For 10 crystals that contain cadmium, the following table gives the density, formation energy and volume per atom as calculated with PBEsol in VASP. The mean atomic mass is included for reference and follows from the formula alone.

```
crystal,density (g/cm³),formation energy (eV/atom),volume per atom (Å³),mean atomic mass (u)
Mg3CdS4 (Amm2),2.7,-1.19,24.1,39.2
CdSnAs2 (Aem2),5.6,-0.06,28.2,95.2
Cd2SnS3 (I4/mmm),5.8,-0.49,21.0,73.3
Zn3CdO4 (P3m1),6.0,-1.34,12.8,46.6
LaScCdO4 (I4mm),6.0,-2.28,14.2,51.5
Zn3CdHg2Se6 (Cm),6.4,-0.47,25.4,98.6
Cd4Hg3Te6Se (Cm),6.7,-0.29,33.5,135.4
Cd2SnTe3 (I4/mmm),7.1,-0.27,28.2,121.1
CdHgPbTe2Se (Cm),7.3,-0.28,32.4,142.4
CdPbTeSe (R3m),7.9,-0.39,27.6,131.5
```

- No crystal here goes above the volume per atom of Cd4Hg3Te6Se, which is 33.5 Å³, or below that of Zn3CdO4, which is 12.8 Å³.
- If you sort the crystals by volume per atom, the formation energy generally climbs along with it, if not at every single step.
- Cd4Hg3Te6Se goes against this: its volume per atom is larger than that of CdSnAs2 (33.5 Å³ against 28.2 Å³), yet its formation energy is lower (-0.29 eV/atom against -0.06 eV/atom).
- Taking the 4 crystals that contain tellurium on their own, their volume per atom averages 30.4 Å³. For the remaining crystals the mean is 20.9 Å³.

Calculations of this kind do not tell us whether all of these crystals can actually be made. Some of them exist only on paper.